# Maximum zone-centre phonon frequency without LO shift and minimum optical phonon frequency across a set of crystals that contain arsenic

Listed below are maximum zone-centre phonon frequency without LO shift and minimum optical phonon frequency of 11 crystals that contain arsenic. Every value was calculated with PBE+D3 using CP2K 2026.2.

| crystal | max. phonon at Γ, no LO shift (cm⁻¹) | min. optical phonon at Γ (cm⁻¹) |
|---|---|---|
| Al2AsP (R3m) | 419.60 | 89.94 |
| SrCd2As2 (P-3m1) | 165.59 | 58.49 |
| AlGa2As2P (I-4m2) | 387.00 | 57.14 |
| Al3SbAsP (P3m1) | 425.81 | 54.93 |
| AlInBiAs (Pmm2) | 308.85 | 38.10 |
| Al2GaAs3 (P3m1) | 369.51 | -25.30 |
| SiGeAs2Cl2 (C2) | 491.26 | -26.71 |
| SrPbAsI (Pmm2) | 177.64 | -27.49 |
| Hg3As2 (Pn-3m) | 132.38 | -48.35 |
| Al4GaAs5 (Imm2) | 362.31 | -87.33 |
| AsTe3H (R-3) | 664.22 | -621.17 |

In this table the minimum optical phonon frequency and the maximum zone-centre phonon frequency without LO shift show no clear relation. AsTe3H shows the highest maximum zone-centre phonon frequency without LO shift here (664.22 cm⁻¹), Hg3As2 the lowest (132.38 cm⁻¹).

Where the table gives a phonon frequency below zero, that frequency is in fact imaginary, so the structure cannot be stable in this form.